### Results for point defects in crystals that contain ruthenium: distance to the site's neighbours and density of states near the Fermi level

The following table contains calculated values of the distance to the site's neighbours and density of states near the Fermi level for 12 point defects in crystals that contain ruthenium. The calculations were performed in the unnamed code with PBEsol.

\begin{tabular}{lrrrr}
\hline
crystal & crystal structure & defect & mean distance to neighbours (Å) & DOS within 0.4 eV of the Fermi level (states/eV per atom) \\
\hline
Ba4LaRu3O12 & C2/m & Fe-doped, cell of 40 atoms & 1.9069 & 0.40 \\
ThRu2B2 & Fddd & 12.5\% Fe & 2.0016 & 0.39 \\
SrRuO3 & Imma & F-doped, cell of 30 atoms & 2.1216 & 0.58 \\
BaRuO3 & P6\_3/mmc & S-doped, cell of 30 atoms & 2.2533 & 0.66 \\
TiRu & CsCl type & 6.25\% Mn & 2.6567 & 0.36 \\
ThRu2 & I4\_1/amd & Fe-doped, +1\% biaxial strain in the (001) plane, cell of 24 atoms & 2.5864 & 1.12 \\
Sr2RuO4 & I4/mmm & 12.5\% Cl & 2.3170 & 0.46 \\
AlCoCuRu & I-4m2 & Fe-doped, cell of 32 atoms & 2.5688 & 1.02 \\
RuO2 & rutile & 6.25\% Cd & 2.1654 & 0.66 \\
BaRu2O6 & P-31m & Co-doped, cell of 27 atoms & 1.8553 & 0.49 \\
ZrRuP & Pnma & 25\% Hf & 2.8335 & 0.54 \\
Al2CuRu & P4/mmm & Ga-doped, cell of 32 atoms & 2.7483 & 0.30 \\
\hline
\end{tabular}

The density of states near the Fermi level and the distance to the site's neighbours of these crystals do not appear to be related in any clear way. Of the crystals in the table, Fe-doped ThRu2 has the highest density of states near the Fermi level, at 1.12 states/eV per atom, and Ga-doped Al2CuRu has the lowest, at 0.30 states/eV per atom.